**On the minimum direct gaps of crystals of space group P3m1 that contain phosphorus**

Using GPAW with PBE0@PBE, we computed minimum direct gaps for 6 crystals of space group P3m1 that contain phosphorus. The values follow. The geometries come from an earlier PBE relaxation. Mean atomic masses come directly from the formulas, not from the calculations.

| crystal | mean atomic mass (u) | minimum direct gap (eV) |
|---|---|---|
| GaInAsP | 72.61 | 1.4 |
| Ga3As2P | 65.00 | 2.0 |
| AlGaIn2P4 | 56.28 | 2.1 |
| Mg2ZnAsP | 43.98 | 2.2 |
| AlGa2P3 | 43.23 | 3.3 |
| Al2GaBP4 | 32.30 | 2.2 |

The largest minimum direct gap belongs to AlGa2P3 (3.3 eV), the smallest to GaInAsP (1.4 eV). Broadly, a crystal with a larger minimum direct gap has a lower mean atomic mass. Compared with Al2GaBP4, AlGa2P3 has a larger minimum direct gap (3.3 eV, 2.2 eV) and still a higher mean atomic mass (43.23 u, 32.30 u). Crystals that contain aluminium (3 in all) average 2.5 eV in minimum direct gap, against 1.9 eV for the remaining ones.